### Computed band gap and density, crystals that contain oxygen

Entries: 7 crystals that contain oxygen. Columns: band gap and density, as calculated with LDA in GPAW.

| crystal | structure | band gap (eV) | density (g/cm³) |
|---|---|---|---|
| AuO2 | rutile | 0.000 | 10.794 |
| TiGeO4 | Cmmm | 1.218 | 5.259 |
| TiO2 | rutile | 1.852 | 4.374 |
| Al2O3 | R3m | 4.264 | 3.787 |
| SnSiO4 | I-4 | 3.342 | 3.413 |
| Al2O3 | P3_121 | 3.611 | 2.848 |
| Li2O | rutile | 3.423 | 1.785 |

Of all entries, AuO2 has the highest density at 10.794 g/cm³, while Li2O has the lowest at 1.785 g/cm³. Where the density is higher, the band gap is smaller in most cases. Not every pair follows this. For Al2O3 (R3m) the density is 3.787 g/cm³, for Li2O it is 1.785 g/cm³, yet the band gap of Al2O3 (R3m), at 4.264 eV, is larger than the 3.423 eV of Li2O.